Gap between filled and empty levels and maximum atomic spin moment of point defects in crystals that contain aluminium

Here are 8 point defects in crystals that contain aluminium. The columns show gap between filled and empty levels and maximum atomic spin moment. These are calculated values. The method is LAK, and the program is VASP 6.6.1. Before these calculations, the structures were relaxed. The method for that step was PBE.

```
crystal      crystal structure                                   defect  gap between filled and empty levels (eV)  max. spin moment of an atom (μB)
Al2AsP                   P-4m2      Al-on-As antisite, cell of 32 atoms                                      0.51                             0.190
CsAlO2                   Fd-3m               Hg-doped, cell of 32 atoms                                      0.14                             0.207
AlInCdO4                   R3m             Cd vacancy, cell of 27 atoms                                      0.04                             0.432
Al3In2SbAs4                R3m        Sb interstitial, cell of 31 atoms                                      0.03                             0.228
ScAlN2                    P3m1  far pair of S dopants, cell of 36 atoms                                      0.00                             0.220
AlF3                 ReO3 type         F interstitial, cell of 33 atoms                                      0.00                             0.743
AlN                zinc blende               Cd-doped, cell of 54 atoms                                      0.00                             0.135
ZnAl6SnN8                   Pm                C-doped, cell of 32 atoms                                      0.00                             0.169
```

The gap between filled and empty levels and the maximum atomic spin moment show no clear relation in this table.